## Calculated distance to the site's neighbours and change in volume per atom of point defects in crystals that contain tellurium

For 12 point defects in crystals that contain tellurium, the distance to the site's neighbours and change in volume per atom were computed with rVV10 using the unnamed code, and the results are given in the table.

| crystal | crystal structure | defect | mean distance to neighbours (Å) | change in volume (%) |
|---|---|---|---|---|
| As2Te3 | C2/m | 5.56% Bi | 2.930 | -0.92 |
| TiWMo2Te8 | Imm2 | Bi-doped, cell of 24 atoms | 3.014 | 0.23 |
| Hf2TeSeS2 | P3m1 | 25% Sc | 2.484 | -0.08 |
| Sb2Te3 | R-3m | Cr-doped, cell of 35 atoms | 2.835 | -1.34 |
| WMo3Te7Se | P3m1 | 14.3% Sb | 2.813 | -1.38 |
| ZrPtTeS3 | P3m1 | Fe-doped, cell of 24 atoms | 2.478 | -1.62 |
| GeSb2Te4 | R3m | 25% Mg | 2.856 | 0.00 |
| NbTe2 | CdI2 type | 25% Bi | 3.050 | -0.26 |
| GeSb4Te7 | P-3m1 | P-doped, cell of 48 atoms | 2.708 | -1.50 |
| BiTe | P-3m1 | I-doped, cell of 36 atoms | 3.336 | 0.95 |
| Bi3Te2S | P-3m1 | 6.25% Se | 3.215 | -0.73 |
| Ge2Sb2Te5 | P-3m1 | 25% Pb | 3.293 | 0.13 |

As a rule, though with some exceptions, the distance to the site's neighbours is larger for crystals whose change in volume per atom is larger. Against this tendency, the distance to the site's neighbours of Hf2TeSeS2 with 25% Sc is smaller than that of As2Te3 with 5.56% Bi, 2.484 Å as opposed to 2.930 Å, even though Hf2TeSeS2 with 25% Sc has the larger change in volume per atom of the two (-0.08 % as opposed to -0.92 %). Values of the change in volume per atom extend from 0.95 % in the case of I-doped BiTe to -1.62 % in the case of Fe-doped ZrPtTeS3.